Each row of the table is one of 10 films that contain nickel. The columns give the mean nearest-neighbour distance and maximum atomic spin moment from PBEsol calculations. VASP 6.6.1 was used for all of them.

```
crystal         crystal structure                     film  mean nearest-neighbour distance (Å)  max. spin moment of an atom (μB)
MnCoNiPt(110)                Pmm2                    6.4 Å                                 2.46                              3.68
MnFe2Ni3(110)                   –  10 Å, Mn at the surface                                 2.45                              3.71
Al3Fe2Ni5(110)                  –  10 Å, Fe at the surface                                 2.43                              2.97
Fe2Ni(110)                 I4/mmm                    6.9 Å                                 2.42                              2.83
FeNi(11-20)                  R-3m                    8.7 Å                                 2.41                              2.92
CoNiPt(11-20)                P3m1                    6.6 Å                                 2.40                              1.97
AlFeCoNi(110)                   –   8 Å, Fe at the surface                                 2.40                              2.89
Fe5Ni2(100)                  C2/m                    8.2 Å                                 2.39                              2.60
CoNiPd(11-20)                P3m1                    3.9 Å                                 2.37                              2.02
TiNiO3(0001)                  R-3                   13.6 Å                                 1.88                              1.43
```

A larger mean nearest-neighbour distance usually means a larger maximum atomic spin moment in this table. The link is a tendency, not an exact one. Compare CoNiPt(11-20) with Fe5Ni2(100). The mean nearest-neighbour distance of CoNiPt(11-20) is larger, 2.40 Å against 2.39 Å. But the maximum atomic spin moment of CoNiPt(11-20) is smaller, 1.97 μB against 2.60 μB.